This table records the density of states near the Fermi level and maximum shift of a host atom calculated for 12 selenium vacancies. The unnamed code was used with PBEsol throughout.

| crystal | crystal structure | defect | DOS within 0.4 eV of the Fermi level (states/eV per atom) | max. shift of a host atom (Å) |
|---|---|---|---|---|
| Cd3Te2Se | C2 | Se vacancy, cell of 23 atoms | 0.039 | 1.208 |
| GeSb2Se4 | R-3m | Se vacancy (next to 3 Ge and 3 Se), +1.5% biaxial strain in the (0001) plane, cell of 27 atoms | 0.353 | 0.854 |
| Cu3SbSe4 | Pmn2_1 | Se vacancy (site 2 of 3), cell of 31 atoms | 0.388 | 0.543 |
| Zr4HfSe10 | R-3m | Se vacancy (site 5 of 5), cell of 44 atoms | 0.371 | 0.477 |
| ZrHfTaSe6 | – | Se vacancy (next to 2 Hf and 1 Ta), sheet, cell of 26 atoms | 0.434 | 0.410 |
| TaSn2SeS5 | – | Se vacancy, sheet, cell of 35 atoms | 0.175 | 0.403 |
| TaMo3Se8 | – | Se vacancy (site 4 of 4), sheet, cell of 35 atoms | 0.423 | 0.189 |
| Y4TeSe2 | R-3m | Se vacancy, cell of 27 atoms | 0.684 | 0.149 |
| MgCd3Se4 | R-3m | Se vacancy (next to 6 Cd), cell of 31 atoms | 0.120 | 0.097 |
| ThSbSe | P4/nmm | Se vacancy, cell of 23 atoms | 0.646 | 0.086 |
| Ti3Se4 | P6_3/m | Se vacancy (6-fold site), cell of 27 atoms | 0.665 | 0.071 |
| TiSe | NiAs type | Se vacancy, cell of 35 atoms | 0.734 | 0.049 |

Where the density of states near the Fermi level was higher, the maximum shift of a host atom was usually smaller. The tendency did not hold for the Se vacancy in Cu3SbSe4 and the Se vacancy in MgCd3Se4. The Se vacancy in Cu3SbSe4 had a density of states near the Fermi level of 0.388 states/eV per atom and a maximum shift of a host atom of 0.543 Å, while the Se vacancy in MgCd3Se4 had 0.120 states/eV per atom and 0.097 Å, so the higher density of states near the Fermi level came with the larger maximum shift of a host atom.